## On the Debye temperature and Young's modulus of crystals that contain titanium

Calculations with PET-OMat-S in UPET were made for 19 crystals that contain titanium, and the Debye temperature and Young's modulus obtained from them are listed below.

| crystal | elastic Debye temperature (K) | Young's modulus (GPa) |
|---|---|---|
| TiMoN2 (R-3m) | 567 | 259 |
| TiPt6Si2 (P-6) | 227 | 121 |
| Zr3Ti3SiGe2 (P-62m) | 425 | 174 |
| TiTaNbC3 (I4mm) | 660 | 441 |
| TiAl6W (P4/mmm) | 517 | 198 |
| Ca2TiNiO6 (P4/mmm) | 669 | 214 |
| Li4ZrTi3 (I4mm) | 300 | 42 |
| TiFe2RuO6 (R3) | 517 | 173 |
| HfTiRu4Si4 (P4/mmm) | 365 | 160 |
| Ti2TaNiPd2Ge3 (Amm2) | 337 | 155 |
| Ti2SiGe (C2/m) | 387 | 117 |
| TiCoNi2Si4 (Pm) | 427 | 131 |
| Zr3HfTiN5 (Imm2) | 592 | 339 |
| TiTa2NbO8 (Pmmm) | 548 | 269 |
| LaTi2SbO6 (R3) | 398 | 120 |
| HfTiSi3Ge (C2) | 475 | 213 |
| Ti2TaNi2PdGe3 (Amm2) | 373 | 179 |
| Ti2CuRu (P4mm) | 391 | 161 |
| Ti3AlCu2 (P4/mmm) | 380 | 115 |

The highest Young's modulus in the table was that of TiTaNbC3, 441 GPa, and the lowest was that of Li4ZrTi3, 42 GPa. As a tendency, the Debye temperature increased along with the Young's modulus across the table. This did not hold for Ti2TaNi2PdGe3 and TiCoNi2Si4. The Young's modulus of Ti2TaNi2PdGe3 was higher (179 GPa against 131 GPa), while its Debye temperature was lower (373 K against 427 K).